Band gaps of crystals that contain germanium

This entry lists 10 crystals that contain germanium together with their band gaps, which I obtained from optB88-vdW calculations in Quantum ESPRESSO 7.5. Before these calculations I relaxed the structures with PBEsol. The column with mean atomic mass is taken from the formula, not from any calculation.

| crystal | structure | band gap (eV) | mean atomic mass (u) |
|---|---|---|---|
| Ba4GeTe4Se | R3m | 0.8 | 121.1 |
| GePb5C4 | R3m | 0.0 | 115.7 |
| TaGe2 | P6_222 | 0.0 | 108.7 |
| GeSnAs2 | I-42d | 0.0 | 85.3 |
| GeO2 | P6_3/mmc | 2.8 | 34.9 |
| TiGe3O8 | P3m1 | 3.2 | 32.8 |
| Si9Ge | I-4m2 | 0.6 | 32.5 |
| SiGe3O8 | R-3 | 1.7 | 31.2 |
| TiGeO4 | P6_3mc | 4.4 | 30.7 |
| Ti3GeO8 | P3m1 | 3.6 | 28.7 |

TiGe3O8 and Si9Ge have nearly the same mean atomic mass (32.8 u and 32.5 u), but clearly different values of band gap: 3.2 eV and 0.6 eV. On the whole, the band gap is smaller where the mean atomic mass is higher. An exception I find is Ba4GeTe4Se, whose mean atomic mass (121.1 u) is higher than that of GeSnAs2 (85.3 u) while its band gap (0.8 eV) is larger than that of GeSnAs2 (0.0 eV). I see the same kind of exception for GeO2 and Si9Ge. With 34.9 u, GeO2 has a higher mean atomic mass than Si9Ge with 32.5 u, but its band gap of 2.8 eV is larger than the 0.6 eV of Si9Ge. I get a mean band gap of 3.7 eV for the 3 crystals that contain titanium and 0.8 eV for the remaining ones.